For 6 crystals of space group P6/mmm, the volume per atom, maximum zone-centre phonon frequency without LO shift and minimum direct gap are given in the following table. The values were obtained from calculations with PBEsol in VASP 6.6.1.

| crystal | volume per atom (Å³) | max. phonon at Γ, no LO shift (cm⁻¹) | minimum direct gap (eV) |
|---|---|---|---|
| Li3N | 10.86 | 687.3 | 1.288 |
| KAs4ClO6 | 17.82 | 795.2 | 3.333 |
| KAs4BrO6 | 18.02 | 786.1 | 3.179 |
| KAs4IO6 | 18.49 | 768.4 | 2.916 |
| Li3As | 21.27 | 505.3 | 1.142 |
| KBi4IO6 | 25.27 | 658.4 | 1.977 |

The minimum direct gap ranges from 1.142 eV for Li3As to 3.333 eV for KAs4ClO6. When the crystals are compared in pairs, the one with the higher maximum zone-centre phonon frequency without LO shift usually also has the larger minimum direct gap. The trend does not hold everywhere. Compared with KBi4IO6, Li3N has a higher maximum zone-centre phonon frequency without LO shift (687.3 cm⁻¹ against 658.4 cm⁻¹), but its minimum direct gap is smaller (1.288 eV against 1.977 eV). A single element is replaced by the next one down its group in the series KAs4ClO6 3.333 eV, KAs4BrO6 3.179 eV, KAs4IO6 2.916 eV. At each step, the minimum direct gap falls.

Whether all of these crystals can be made is not shown by calculations of this kind, and some of them exist only on paper.